I calculated the density, formation energy and mean nearest-neighbour distance of 11 crystals of two elements with r2SCAN in the unnamed code and list the results in the table below.

| crystal | structure | density (g/cm³) | formation energy (eV/atom) | mean nearest-neighbour distance (Å) |
|---|---|---|---|---|
| Hf5N4 | R-3m | 13.6 | -1.68 | 2.2468 |
| Na9Ga4 | Cmcm | 2.4 | -0.03 | 2.8913 |
| Zn2Al7 | P-31m | 3.8 | 0.02 | 2.7975 |
| Na9Sn4 | Cmcm | 3.1 | -0.24 | 3.1200 |
| GaSb | rock salt | 6.7 | 0.06 | 2.8710 |
| Al3Pd5 | Cmmm | 8.9 | -0.81 | 2.5697 |
| Ni2Si | antifluorite | 6.6 | -0.38 | 2.2790 |
| SiO2 | P4_32_12 | 2.3 | -3.01 | 1.6123 |
| CdSe | zinc blende | 5.5 | -0.76 | 2.6560 |
| PtSb2 | Pa-3 | 10.6 | -0.53 | 2.6970 |
| V5Au | Cmmm | 9.0 | -0.05 | 2.4968 |

As a rule, though not without exceptions, the crystals with a larger mean nearest-neighbour distance are also those whose formation energy is higher. Compare Na9Sn4 and Zn2Al7. The mean nearest-neighbour distance of Na9Sn4 is larger (3.1200 Å against 2.7975 Å), but its formation energy is lower (-0.24 eV/atom against 0.02 eV/atom), contrary to the tendency. For Hf5N4 and Ni2Si, the formation energies (-1.68 eV/atom and -0.38 eV/atom) differ clearly, although the mean nearest-neighbour distances (2.2468 Å and 2.2790 Å) are nearly the same.